Using LDA in ABINIT 10.8.3, we obtained the band gaps of 11 crystals that contain sulfur. The table shows them. Before these calculations, all structures had been relaxed with PBE. The mean atomic mass follows directly from the composition. It is not computed.

```
crystal     structure  mean atomic mass (u)  band gap (eV)
Li4ZrS3O       Cmc2_1                  25.7          2.502
LiYSO            P3m1                  36.0          1.987
Ti2Si2SN4O         Cm                  25.6          1.892
Li4SnS3O       Cmc2_1                  28.7          1.547
TiSiSN2            Cm                  27.2          1.190
LiBS2             R3m                  20.5          0.932
Hf2SN2       P6_3/mmc                  83.4          0.825
AgBS2             R3m                  45.7          0.465
Au2S3            Fdd2                  98.0          0.000
TaCuS2         P6_3mc                  77.2          0.000
Sn2SN2       P6_3/mmc                  59.5          0.000
```

Crystals with a larger band gap tend to have a lower mean atomic mass. An exception is LiYSO. Its band gap of 1.987 eV is larger than the 0.932 eV of LiBS2. Its mean atomic mass of 36.0 u is higher than the 20.5 u of LiBS2. For the 4 crystals that contain oxygen, the band gap averages 1.982 eV. The remaining crystals average 0.487 eV.